We calculated the minimum direct gap and electron affinity of 8 films with (110) faces with PBE+D3 in SIESTA 5.4.2 and give the results in the table.

| crystal | crystal structure | film | minimum direct gap (eV) | electron affinity (eV) |
|---|---|---|---|---|
| Zn5Se3O2(110) | – | 10 Å, O at the surface | 0.6 | 4.45 |
| CdO(110) | zinc blende | 7.3 Å | 0.8 | 4.84 |
| InSb(110) | zinc blende | 4.7 Å | 1.4 | 3.53 |
| ZnSe(110) | zinc blende | 11.9 Å | 1.9 | 3.98 |
| CdS(110) | zinc blende | 6.2 Å | 1.9 | 3.79 |
| Zn5Se3S2(110) | – | 10 Å, S at the surface | 1.9 | 3.78 |
| AlN(110) | zinc blende | 9.3 Å | 3.0 | 3.06 |
| H4BrN(110) | P-43m | 11.2 Å | 4.0 | 1.50 |

As a tendency, the crystals with the larger electron affinities are those with the smaller minimum direct gaps, with some exceptions. ZnSe(110) and InSb(110) go the other way. Although the electron affinity of ZnSe(110) is larger (3.98 eV versus 3.53 eV), its minimum direct gap of 1.9 eV is larger than the 1.4 eV found for InSb(110). The minimum direct gap is largest for H4BrN(110) (4.0 eV) and smallest for Zn5Se3O2(110) (0.6 eV).